Results for crystals that contain nitrogen: density and mean nearest-neighbour distance

For 11 crystals that contain nitrogen, density and mean nearest-neighbour distance were calculated with MACE-MPA-0+D3(BJ) using MACE 0.3.16. The results are given below. Mean atomic masses are obtained from the formulas, not from the calculations.

```
crystal               density (g/cm³)  mean nearest-neighbour distance (Å)  mean atomic mass (u)
In2PN (P3m1)                     5.64                                 2.29                    69
Sc2InN3 (I4/mmm)                 5.83                                 2.21                    41
ScGaIn2N4 (P3m1)                 5.84                                 2.06                    50
AlIn2N3 (Cmc2_1)                 6.05                                 1.98                    50
Al4GaN5 (Imm2)                   3.86                                 1.89                    25
BiAsN2F2 (C2/c)                  5.90                                 1.84                    58
Ge3N4 (P6_3/m)                   5.21                                 1.84                    39
ZrSi2GeSn2N8 (Pm)                4.96                                 1.84                    41
La2Si3N4O3 (P-42_1m)             5.03                                 1.82                    39
BaNa2MgN2O8 (P-3)                3.66                                 1.67                    26
AlB3N4 (P-6m2)                   2.27                                 1.56                    14
```

Crystals with a larger mean nearest-neighbour distance mostly have a higher mean atomic mass as well. Sc2InN3 and BiAsN2F2 deviate from this tendency. Sc2InN3 has the larger mean nearest-neighbour distance of the two (2.21 Å against 1.84 Å), yet its mean atomic mass is lower than that of BiAsN2F2 (41 u against 58 u). Mean nearest-neighbour distance ranges from 1.56 Å for AlB3N4 to 2.29 Å for In2PN.